## Computed mean nearest-neighbour distance and formation energy of crystals that contain tellurium

The table summarizes the mean nearest-neighbour distance and formation energy computed for 15 crystals that contain tellurium, using the PET-OMat-S+D3(BJ) method as implemented in UPET 0.3.1.

| crystal | structure | mean nearest-neighbour distance (Å) | formation energy (eV/atom) |
|---|---|---|---|
| Mg2Zn4Te3S3 | Cm | 2.4400 | -0.73 |
| Ga4TeSe2S | P2/m | 2.4548 | -0.51 |
| TaCu3Te2Se2 | Cmm2 | 2.4689 | -0.29 |
| Ga2TeSe | P3m1 | 2.5159 | -0.41 |
| Al3GaTe2Se2 | P3m1 | 2.5307 | -0.45 |
| Ga7InTe3Se5 | P3m1 | 2.5333 | -0.42 |
| Ga5InTe6 | Cm | 2.5944 | -0.30 |
| Cd5PbTeSe5 | Cm | 2.6808 | -0.46 |
| Hg5Te4Se | I-4 | 2.7619 | -0.10 |
| Bi4Sb2Te3Se4S2 | P-1 | 2.8166 | -0.28 |
| InBi3Te3Se3 | R3m | 2.9606 | -0.31 |
| Sb2Te2Se | R-3m | 2.9818 | -0.20 |
| Bi3Te2S | P-3m1 | 2.9850 | -0.22 |
| InBiTe3 | C2/m | 3.0084 | -0.22 |
| Sb4Te5Se | R-3m | 3.0148 | -0.16 |

A broad positive correlation between mean nearest-neighbour distance and formation energy is observed, with a larger mean nearest-neighbour distance mostly going together with a higher formation energy. An exception is provided by Cd5PbTeSe5 and TaCu3Te2Se2: Cd5PbTeSe5 has the larger mean nearest-neighbour distance (2.6808 Å against 2.4689 Å), yet its formation energy is lower (-0.46 eV/atom against -0.29 eV/atom). The mean nearest-neighbour distances range from 2.4400 Å for Mg2Zn4Te3S3 to 3.0148 Å for Sb4Te5Se.